### Crystals that contain aluminium, with computed band gaps

For 10 crystals that contain aluminium, the band gaps were calculated with HSE03, using VASP 6.6.1, and the results are collected in the following table. The crystal structures had been relaxed with r2SCAN before these calculations were made. It should be kept in mind that the mean atomic mass depends only on the formula and is not a computed result.

```
crystal            mean atomic mass (u)  band gap (eV)
ScAlO3 (Cm)                        24.0            4.6
HfTiAl4O10 (Amm2)                  30.9            4.5
GaAlN2 (Cm)                        31.2            4.0
AlH2F (P4/mmm)                     12.0            3.3
AlGa2InP4 (Cm)                     50.6            1.8
Y2ScAlN4 (P2/m)                    38.2            1.1
AlGaInSb3 (P1)                     96.1            0.9
AlGa2In3Sb6 (P1)                  103.5            0.6
Al6As4PN (Pm)                      42.2            0.4
AlNi (R-3m)                        42.8            0.0
```

The band gap ranges from 0.0 eV for AlNi to 4.6 eV for ScAlO3. On the whole, a higher mean atomic mass is accompanied by a smaller band gap, though some exceptions occur. The trend does not hold for HfTiAl4O10 and AlH2F: although HfTiAl4O10 has the higher mean atomic mass of the two (30.9 u against 12.0 u), its band gap of 4.5 eV is larger than the 3.3 eV of AlH2F.